Computed lattice parameter b and lattice parameter c in crystals of space group Amm2 that contain selenium

The table below lists the lattice parameter b and lattice parameter c of 6 crystals of space group Amm2 that contain selenium, all calculated with rVV10 in the unnamed plane-wave code.

| crystal | b (Å) | c (Å) |
|---|---|---|
| WMoSe6 | 4.87 | 16.95 |
| Hg2SeS | 3.78 | 13.45 |
| Cd2SeS | 3.88 | 12.70 |
| Pb2SeS | 4.27 | 12.01 |
| Sn2SeS | 4.24 | 11.87 |
| Ge2SeS | 4.02 | 11.29 |

Within this table, the lattice parameter b and the lattice parameter c show no clear relation to each other. A consistent rise in lattice parameter c appears down the group in the series Ge2SeS 11.29 Å, Sn2SeS 11.87 Å, Pb2SeS 12.01 Å.